The following values of change in volume per atom, distance to the site's neighbours and density of states near the Fermi level were calculated for 9 point defects in crystals that contain carbon with PBEsol, using Quantum ESPRESSO 7.5.

\begin{tabular}{lrrrrr}
\hline
crystal & crystal structure & defect & change in volume (\%) & mean distance to neighbours (Å) & DOS within 0.4 eV of the Fermi level (states/eV per atom) \\
\hline
Mn3AlC & Pm-3m & 25\% B & 1.6 & 1.926 & 0.9 \\
TiNbInC & P-6m2 & Ag-doped, cell of 32 atoms & -0.2 & 3.057 & 0.4 \\
Ti6CN5 & P2/m & 16.7\% V & -1.7 & 2.087 & 0.4 \\
NbSiC2 & R3m & B-doped, cell of 28 atoms & -2.4 & 1.756 & 0.4 \\
Hf2Ta3C5 & R-3m & 20\% O & -0.2 & 2.316 & 0.3 \\
Zr5CN4 & R-3m & 20\% Hf & -0.7 & 2.277 & 0.3 \\
Zr3HfCN3 & P3m1 & 16.7\% O & 0.2 & 2.442 & 0.3 \\
ScZr2CN2 & P3m1 & 25\% Nb & -2.5 & 2.234 & 0.2 \\
ScTaCO & P-6m2 & B-doped, cell of 32 atoms & 0.8 & 2.221 & 0.2 \\
\hline
\end{tabular}

At 1.6 %, the change in volume per atom of Mn3AlC with 25% B is the largest in the set. That of ScZr2CN2 with 25% Nb, −2.5 %, is the smallest. The density of states near the Fermi level varies without clear dependence on the change in volume per atom in this table.